Calculated Poisson's ratio and maximum zone-centre phonon frequency without LO shift for crystals of space group R-3m that contain nitrogen

Here we look at 11 crystals of space group R-3m that contain nitrogen. For each one, the table gives the Poisson's ratio and maximum zone-centre phonon frequency without LO shift, calculated with PET-OMat-S using UPET.

| crystal | Poisson's ratio | max. phonon at Γ, no LO shift (cm⁻¹) |
|---|---|---|
| Si3Ge3N8 | 0.186 | 854.4 |
| Y2Sc5N7 | 0.197 | 612.2 |
| SrHfN2 | 0.207 | 588.6 |
| Sc5Al2N7 | 0.209 | 685.6 |
| YAl4N5 | 0.226 | 763.9 |
| RbNbN2 | 0.233 | 617.8 |
| Zr2Hf2CN3 | 0.241 | 583.1 |
| Ti3NbN4 | 0.284 | 564.0 |
| InBiN2 | 0.330 | 431.8 |
| Y2ScGaN4 | 0.335 | 592.0 |
| V3Mo2N5 | 0.348 | 584.4 |

In this table, a higher Poisson's ratio mostly comes with a lower maximum zone-centre phonon frequency without LO shift. We should read this as a tendency, since not every pair of crystals follows it. YAl4N5 does not follow this pattern. Its Poisson's ratio of 0.226 is higher than the 0.197 of Y2Sc5N7, yet its maximum zone-centre phonon frequency without LO shift, 763.9 cm⁻¹, is higher than that of Y2Sc5N7 (612.2 cm⁻¹). Likewise, RbNbN2 and SrHfN2 do not fit the tendency. The Poisson's ratio of RbNbN2 (0.233) is higher than that of SrHfN2 (0.207), while the maximum zone-centre phonon frequency without LO shift of RbNbN2 (617.8 cm⁻¹) is higher than the maximum zone-centre phonon frequency without LO shift of SrHfN2 (588.6 cm⁻¹). The maximum zone-centre phonon frequency without LO shift spans a range from 431.8 cm⁻¹ for InBiN2 up to 854.4 cm⁻¹ for Si3Ge3N8. These are the lowest and highest values in the table.